Values of outward shift of the neighbours and defect formation energy for 12 point defects in crystals that contain vanadium follow. They were calculated with MACE-MPA-0 in MACE 0.3.16.

<table>
<tr><th>crystal</th><th>crystal structure</th><th>defect</th><th>mean outward shift of neighbours (Å)</th><th>defect formation energy (eV)</th></tr>
<tr><td>V6SiGe</td><td>Pm-3</td><td>Si-on-Ge antisite, cell of 32 atoms</td><td>-0.03</td><td>-0.546</td></tr>
<tr><td>V3Si</td><td>Pm-3n</td><td>Si-on-V antisite, cell of 32 atoms</td><td>0.02</td><td>-0.319</td></tr>
<tr><td>NbVN2</td><td>Pmm2</td><td>V-on-Nb antisite, cell of 32 atoms</td><td>-0.05</td><td>0.117</td></tr>
<tr><td>Ta2NbVN4</td><td>Cm</td><td>V-on-Ta antisite (site 1 of 2), cell of 24 atoms</td><td>-0.02</td><td>0.543</td></tr>
<tr><td>Nb4VSe8</td><td>P6_3/mmc</td><td>V-on-Nb antisite (site 2 of 2), cell of 26 atoms</td><td>-0.06</td><td>0.819</td></tr>
<tr><td>VZn3</td><td>Cu3Au type</td><td>V vacancy, cell of 31 atoms</td><td>-0.04</td><td>0.829</td></tr>
<tr><td>V3Co</td><td>Pm-3n</td><td>V-on-Co antisite, cell of 32 atoms</td><td>-0.01</td><td>1.059</td></tr>
<tr><td>VGe3</td><td>Pm-3n</td><td>V vacancy, cell of 31 atoms</td><td>0.06</td><td>1.534</td></tr>
<tr><td>TaVN2</td><td>P-6</td><td>V vacancy (site 3 of 3), cell of 35 atoms</td><td>0.03</td><td>2.022</td></tr>
<tr><td>Ta2VB6</td><td>R-3m</td><td>V vacancy, cell of 35 atoms</td><td>0.00</td><td>2.552</td></tr>
<tr><td>VFe2N3</td><td>P3m1</td><td>V vacancy, cell of 23 atoms</td><td>-0.07</td><td>2.820</td></tr>
<tr><td>VReB4</td><td>P-6m2</td><td>Re vacancy, cell of 23 atoms</td><td>-0.02</td><td>3.903</td></tr>
</table>

The highest defect formation energy belongs to the Re vacancy in VReB4, at 3.903 eV. The lowest defect formation energy belongs to the Si-on-Ge antisite in V6SiGe, at -0.546 eV. Defect formation energy and outward shift of the neighbours show no clear relation in this table. The defects are neutral, and their energies refer to atoms exchanged with the pure elements.